The table below lists the minimum direct gaps of 7 crystals of space group C2/m that contain sulfur, calculated with PBEsol in FLEUR. Before these calculations, all structures were relaxed using PBE. No calculation is behind the mean atomic mass. It is fixed by the formula.

```
crystal    minimum direct gap (eV)  mean atomic mass (u)
Pb6Se5S                      0.355                   139
Pb6SeS5                      0.377                   124
ZrZnTl2S4                    1.046                    87
LaLuTl2S4                    1.647                   106
Cs2LaLuS4                    2.212                    88
Rb2LaLuS4                    2.389                    77
K2LaLuS4                     2.418                    65
```

Minimum direct gap ranges from 0.355 eV for Pb6Se5S up to 2.418 eV for K2LaLuS4. Crystals with a higher mean atomic mass mostly have a smaller minimum direct gap, though not in every case. One exception: LaLuTl2S4 has the higher mean atomic mass (106 u against 87 u for ZrZnTl2S4), yet its minimum direct gap (1.647 eV) is larger than that of ZrZnTl2S4 (1.046 eV). The 4 crystals that contain lanthanum have a mean minimum direct gap of 2.167 eV. The others average 0.593 eV. Each step in K2LaLuS4 2.418 eV, Rb2LaLuS4 2.389 eV, Cs2LaLuS4 2.212 eV swaps one element for a heavier member of the same group, and each step lowers the minimum direct gap. With a mean atomic mass of 87 u for ZrZnTl2S4 and 88 u for Cs2LaLuS4, the two are close in mean atomic mass. Their minimum direct gaps, 1.046 eV and 2.212 eV, are not.